This table contains 7 crystals of space group P3m1 that contain carbon together with their formation energy and lattice parameter a. None of the values were taken from elsewhere, since I calculated all of them with LAK in VASP 6.6.1.

```json
[
  {"crystal": "TaW2CN2", "formation energy (eV/atom)": -0.4074, "a (Å)": 2.9366},
  {"crystal": "TiCrSiC3", "formation energy (eV/atom)": 0.0628, "a (Å)": 3.1938},
  {"crystal": "HfSiC2", "formation energy (eV/atom)": -0.1818, "a (Å)": 3.3405},
  {"crystal": "HfTi2SiC4", "formation energy (eV/atom)": -0.2869, "a (Å)": 3.3900},
  {"crystal": "Si4GeC", "formation energy (eV/atom)": 0.3916, "a (Å)": 3.6642},
  {"crystal": "Ge5C", "formation energy (eV/atom)": 0.4579, "a (Å)": 3.8557},
  {"crystal": "Ge2Pb3C", "formation energy (eV/atom)": 0.7594, "a (Å)": 4.3618}
]
```

The lattice parameter a ranges from 2.9366 Å for TaW2CN2 to 4.3618 Å for Ge2Pb3C. There is a rough trend in the table. The crystals with a larger lattice parameter a usually also have a higher formation energy. I noticed at least one case that does not fit. With 3.3900 Å, the lattice parameter a of HfTi2SiC4 is larger than the 3.1938 Å of TiCrSiC3, but the formation energy of HfTi2SiC4 is lower, at -0.2869 eV/atom against 0.0628 eV/atom. I split the table into the 3 crystals that contain germanium and the rest. The first group has a mean lattice parameter a of 3.9606 Å, the second one of 3.2152 Å.